**Point defects in crystals that contain oxygen, calculated maximum atomic spin moment and maximum gap near the Fermi level**

For 7 point defects in crystals that contain oxygen, we calculated the maximum atomic spin moment and maximum gap near the Fermi level with revPBE, using SIESTA 5.4.2. The results are collected in the table below. The relaxation of the structures was carried out with LDA, before the calculations reported here.

| crystal | crystal structure | defect | max. spin moment of an atom (μB) | max. gap near the Fermi level (eV) |
|---|---|---|---|---|
| MgSiO3 | C2/m | N-doped, cell of 30 atoms | 0.7 | 3.43 |
| TaSbO5 | Pm | H interstitial, cell of 29 atoms | 0.9 | 1.12 |
| Ti2NbVO8 | Cm | Zr-doped, cell of 36 atoms | 1.5 | 2.29 |
| Mg2TiGeO6 | R3 | Bi-doped, cell of 40 atoms | 0.2 | 1.55 |
| Li2MnO3 | C2/m | Pt-doped, cell of 36 atoms | 3.1 | 0.88 |
| MgTiBi2O6 | R3 | Bi vacancy (site 2 of 2), cell of 29 atoms | 0.2 | 1.89 |
| MgZnO2 | R-3m | Ni-doped, cell of 28 atoms | 1.6 | 2.00 |

The maximum atomic spin moment does not follow the maximum gap near the Fermi level in any clear way in this set. For the 4 entries that contain magnesium, the maximum atomic spin moment averages 0.7 μB. The remaining entries average 1.8 μB.